# Maximum atomic spin moment and band gap on the k-point mesh for crystals of space group Pnnm that contain oxygen

For 10 crystals of space group Pnnm that contain oxygen, the maximum atomic spin moment and band gap on the k-point mesh were calculated with r2SCAN in VASP. The values are given below. Relaxation of the structures had been done with PBE+U in advance. A gap below 0.1 eV counts as zero. The mean atomic mass requires no calculation beyond the formula.

```json
[
  {"crystal": "MnCr2Ge2O6", "max. spin moment of an atom (μB)": 4.52, "mean atomic mass (u)": 36.4, "gap on the k-point mesh (eV)": 0.35},
  {"crystal": "Rb2Fe6O7", "max. spin moment of an atom (μB)": 3.56, "mean atomic mass (u)": 41.2, "gap on the k-point mesh (eV)": 0.63},
  {"crystal": "Cs2Ni6O7", "max. spin moment of an atom (μB)": 1.61, "mean atomic mass (u)": 48.7, "gap on the k-point mesh (eV)": 0.64},
  {"crystal": "K3VB2O6", "max. spin moment of an atom (μB)": 1.86, "mean atomic mass (u)": 23.8, "gap on the k-point mesh (eV)": 0.64},
  {"crystal": "K3YNi2O6", "max. spin moment of an atom (μB)": 1.79, "mean atomic mass (u)": 35.0, "gap on the k-point mesh (eV)": 0.65},
  {"crystal": "Rb2Ni6O7", "max. spin moment of an atom (μB)": 1.61, "mean atomic mass (u)": 42.3, "gap on the k-point mesh (eV)": 0.90},
  {"crystal": "K3YMn2O6", "max. spin moment of an atom (μB)": 3.49, "mean atomic mass (u)": 34.3, "gap on the k-point mesh (eV)": 0.93},
  {"crystal": "K3ScCo2O6", "max. spin moment of an atom (μB)": 2.80, "mean atomic mass (u)": 31.3, "gap on the k-point mesh (eV)": 1.37},
  {"crystal": "MgNi2B2O6", "max. spin moment of an atom (μB)": 1.70, "mean atomic mass (u)": 23.6, "gap on the k-point mesh (eV)": 2.70},
  {"crystal": "Li4MnB2O6", "max. spin moment of an atom (μB)": 4.59, "mean atomic mass (u)": 15.4, "gap on the k-point mesh (eV)": 3.19}
]
```

Of all entries, the band gap on the k-point mesh is largest for Li4MnB2O6, at 3.19 eV, and smallest for MnCr2Ge2O6, at 0.35 eV. A tendency is seen for the mean atomic mass to be lower in crystals whose band gap on the k-point mesh is larger. An exception is Cs2Ni6O7: its band gap on the k-point mesh is larger than that of MnCr2Ge2O6 (0.64 eV against 0.35 eV), yet its mean atomic mass is higher (48.7 u against 36.4 u).